**Films with (100) faces and their band gap, ionisation energy and electron affinity**

The table lists the band gap, ionisation energy and electron affinity of 8 films with (100) faces. All values were calculated with PBE in the unnamed code.

```
crystal         crystal structure    film  band gap (eV)  ionisation energy (eV)  electron affinity (eV)
CsAuBr3(100)               I4/mmm  11.9 Å            0.9                   6.189                     5.2
GaAlAs2(100)               Pmn2_1   8.1 Å            1.1                   5.171                     4.0
SnSiO4(100)               P-42_1m   9.1 Å            1.9                   7.390                     5.5
ZrSO(100)                  P4/nmm   3.6 Å            2.0                   6.413                     4.4
AlGaO3(100)                  C2/m  17.9 Å            3.1                   7.066                     4.0
ZrO2(100)                P4_2/nmc  16.3 Å            3.4                   5.671                     2.2
BaZrO3(100)                I4/mcm  11.9 Å            3.6                   5.858                     2.3
Sr2ZrHfO6(100)               I4/m  11.6 Å            3.9                   5.927                     2.1
```

The electron affinity and the band gap tend to move in opposite directions. A larger electron affinity mostly goes with a smaller band gap. ZrSO(100) is an exception. Its electron affinity is larger than that of GaAlAs2(100) (4.4 eV against 4.0 eV). But its band gap is larger: 2.0 eV against 1.1 eV. The mean electron affinity is 2.8 eV for the crystals that contain zirconium. There are 4 of them. The mean for all other crystals is 4.7 eV. The electron affinity ranges from 2.1 eV for Sr2ZrHfO6(100) to 5.5 eV for SnSiO4(100).